Calculations with PBE+U in VASP gave formation energy, net spin moment per atom and lattice parameter a for 11 crystals of space group P-62m that contain oxygen. The table collects the results. The mean atomic mass is not a calculated result. It follows from the formula.

```
crystal	formation energy (eV/atom)	net moment per atom (μB)	mean atomic mass (u)	a (Å)
Ba3Mn3Fe2O12	-1.987	0.950	44.0	9.451
Cs3V3C2O12	-2.104	0.100	38.4	9.467
Cs3V3B2O12	-2.282	0.000	38.3	8.781
Rb3Nb3Co2O12	-2.381	0.000	42.2	9.651
K3Nb3Co2O12	-2.381	0.000	35.3	9.615
K3V3B2O12	-2.410	0.000	24.2	8.616
Sr3Mn3B2O12	-2.524	0.450	32.1	8.553
Ba3Cr3B2O12	-2.643	0.300	39.1	8.800
Sr3Cr3B2O12	-2.644	0.300	31.6	8.669
Ba3V3B2O12	-2.893	0.150	38.9	8.886
Sr3V3B2O12	-2.894	0.150	31.5	8.749
```

- Of the crystals in the table, Rb3Nb3Co2O12 has the largest lattice parameter a, at 9.651 Å. The smallest lattice parameter a belongs to Sr3Mn3B2O12, at 8.553 Å.
- The table shows a tendency. As the mean atomic mass grows, the lattice parameter a mostly grows as well.
- One exception is Ba3Cr3B2O12. Its mean atomic mass of 39.1 u exceeds the 35.3 u of K3Nb3Co2O12. Its lattice parameter a, 8.800 Å, is nevertheless smaller than the 9.615 Å of K3Nb3Co2O12.